# Crystals of space group Cmmm: mean nearest-neighbour distance, Poisson's ratio and Debye temperature

The table below lists the mean nearest-neighbour distance, Poisson's ratio and Debye temperature of 15 crystals of space group Cmmm, all calculated with r2SCAN in the unnamed plane-wave code. Whether all of these crystals can be made is not something these calculations reveal, and some exist only on paper.

```
crystal	mean nearest-neighbour distance (Å)	Poisson's ratio	elastic Debye temperature (K)
ThVB4	2.03	0.16	701
TaAl6W	2.70	0.22	508
Ta3NbC4	2.22	0.22	619
LaSc3N4	2.31	0.23	660
WMo2O9	1.90	0.24	656
Hf2SiGeO8	1.87	0.28	628
MnCd2Re5Ge4	2.61	0.28	340
TiSnO4	1.98	0.29	650
TaW3	2.74	0.31	344
Ti6Co2NiW3	2.63	0.35	349
Ti6CoNi2W3	2.64	0.35	343
ZrW	2.88	0.37	249
TaNb	2.86	0.38	257
ZrNb	2.96	0.40	230
ZnCdO2	2.02	0.42	254
```

If you plot the Poisson's ratio against the Debye temperature, most points follow a falling trend, so a higher Debye temperature usually means a lower Poisson's ratio. Not every pair follows the trend. Compare TiSnO4 and TaAl6W: the Debye temperature is 650 K for TiSnO4 and 508 K for TaAl6W, while the Poisson's ratio is 0.29 and 0.22, so here the Poisson's ratio is higher for the crystal whose Debye temperature is higher.

A further exception is Ti6Co2NiW3. Its Debye temperature of 349 K is higher than that of MnCd2Re5Ge4, which has 340 K, but its Poisson's ratio is higher, at 0.35 compared with 0.28. The Debye temperature is highest for ThVB4, at 701 K, and lowest for ZrNb, at 230 K.